This table lists the band gap and volume per atom of 9 crystals that contain aluminium, calculated with r2SCAN in VASP. Mean atomic masses are included for reference. They follow from the formula of each crystal.

```
crystal              band gap (eV)  mean atomic mass (u)  volume per atom (Å³)
AlBN2 (Pmc2_1)                4.75                    16                  8.05
Al2B3As5 (R3m)                0.70                    46                 17.22
Al2Ga3P5 (R3m)                1.80                    42                 20.33
Ta5Al2C3 (R-3m)               0.00                    99                 13.67
NbAlO4 (C2/m)                 4.02                    31                 11.74
AlTe (rock salt)              0.00                    77                 24.87
LaLuAl2O6 (P4/mmm)            3.74                    46                 10.31
Al5InN6 (C2/m)                4.19                    28                  9.06
Hf4Al3C6 (P6_3/mmc)           0.00                    67                 11.93
```

In general, a higher mean atomic mass is accompanied by a smaller band gap, with some exceptions. One case that departs from this is LaLuAl2O6, whose mean atomic mass of 46 u exceeds the 42 u of Al2Ga3P5, while its band gap of 3.74 eV is larger than the 1.80 eV of Al2Ga3P5.